# Data on crystals that contain molybdenum: heat capacity at 300 K and minimum optical phonon frequency

Listed here are 9 crystals that contain molybdenum with their heat capacity at 300 K and minimum optical phonon frequency. All values were calculated with PBEsol in VASP.

```
crystal  structure  isobaric heat capacity at 300 K (J/(K·mol of atoms))  min. optical phonon at Γ (cm⁻¹)
NbWMo2        Cmmm                                                  23.7                               98
ZrMoC2       P-6m2                                                  18.3                              186
NbMo          Cmmm                                                  23.8                              196
TaMo          Cmmm                                                  24.2                              173
TiMo          Cmmm                                                  24.3                              175
WMo           Cmmm                                                  23.9                              144
TiNbMo2    Heusler                                                  24.3                              181
TaMo3         Cmmm                                                  23.8                               97
Nb2Mo       I4/mmm                                                  24.1                              190
```

Sorting the entries by minimum optical phonon frequency gives no recognizable pattern in the heat capacity at 300 K.